The table lists 11 antimony-doped crystals with their maximum gap near the Fermi level and maximum atomic spin moment. All values were calculated with HSE06 in VASP. We did not relax the structures again. They had been relaxed with PBEsol before.

| crystal | crystal structure | defect | max. gap near the Fermi level (eV) | max. spin moment of an atom (μB) |
|---|---|---|---|---|
| Cs2MnCl4 | I4/mmm | Sb-doped, cell of 28 atoms | 1.83 | 4.53 |
| Ni2SiO4 | spinel | Sb-doped, cell of 28 atoms | 1.05 | 1.70 |
| GeNi2O4 | spinel | Sb-doped, cell of 28 atoms | 0.98 | 1.69 |
| AgCSN | C2/c | Sb-doped, cell of 32 atoms | 2.08 | 0.39 |
| LaS2 | P2_1/c | Sb-doped, cell of 24 atoms | 0.85 | 0.32 |
| NaS | P6_3/mmc | Sb-doped, +1% biaxial strain in the (0001) plane, cell of 32 atoms | 1.09 | 0.30 |
| MgO | rock salt | Sb-doped, cell of 32 atoms | 3.68 | 0.25 |
| SiGeSn2O8 | C2 | Sb-doped, cell of 24 atoms | 1.96 | 0.23 |
| Sn3Se5S | – | Sb-doped, sheet, cell of 27 atoms | 0.33 | 0.20 |
| ZrHfGe2O8 | I-4m2 | Sb-doped, cell of 36 atoms | 3.18 | 0.20 |
| HfSiC2 | P3m1 | Sb-doped, cell of 32 atoms | 1.29 | 0.11 |

Sb-doped Cs2MnCl4 has the largest maximum atomic spin moment in the table, 4.53 μB. Sb-doped HfSiC2 has the smallest, 0.11 μB. For these crystals, the maximum atomic spin moment and the maximum gap near the Fermi level do not seem to be related.